The table lists band gap, lattice parameter c, net spin moment per atom and lattice parameter b for 6 crystals of space group P2/c that contain oxygen. All values were calculated at the r2SCAN level with the unnamed code.

| crystal | band gap (eV) | c (Å) | net moment per atom (μB) | b (Å) |
|---|---|---|---|---|
| GdTaO4 | 4.49 | 5.36 | 1.17 | 5.514 |
| MnWO4 | 1.43 | 4.98 | 0.83 | 5.754 |
| DyTaO4 | 1.36 | 5.32 | 0.83 | 5.472 |
| NbFeO4 | 1.39 | 4.98 | 0.83 | 5.630 |
| NiWO4 | 1.71 | 4.90 | 0.33 | 5.661 |
| CuWO4 | 0.55 | 5.07 | 0.17 | 5.512 |

The largest value of lattice parameter c belongs to GdTaO4 (5.36 Å), the smallest to NiWO4 (4.90 Å). A larger lattice parameter c mostly goes with a smaller lattice parameter b.

The tendency does not hold for GdTaO4 compared with DyTaO4. Although GdTaO4 has the larger lattice parameter c (5.36 Å, against 5.32 Å for DyTaO4), its lattice parameter b of 5.514 Å is larger than the 5.472 Å of DyTaO4. For the 3 entries that contain tungsten, the mean lattice parameter c is 4.98 Å. It is 5.22 Å for all other entries.